Results for crystals of space group C2/m, effective electron mass and minimum direct gap

For 9 crystals of space group C2/m I computed the effective electron mass and minimum direct gap with mBJ in VASP, and the results are collected in the table below. The geometries used here come from an earlier relaxation with PBE.

```
crystal     electron mass (mₑ)  minimum direct gap (eV)
Lu2Si2O7                  0.51                    7.460
In2Si2O7                  0.44                    4.808
Al2Ga2SnO8                0.43                    4.522
NaPS3                     2.09                    3.062
LiPS3                     1.60                    2.933
SiGeSn2O8                 0.28                    2.689
LiAg3I4                   0.42                    2.505
Sc2Al2GaN5                0.59                    2.442
AlGa2Cu3O6                0.59                    1.460
```

There is no obvious connection between the minimum direct gap and the effective electron mass across these crystals. The mean effective electron mass is 0.45 mₑ over the 5 crystals that contain oxygen and 1.18 mₑ over the others. Looking at the effective electron mass, the extremes are NaPS3 at 2.09 mₑ and SiGeSn2O8 at 0.28 mₑ.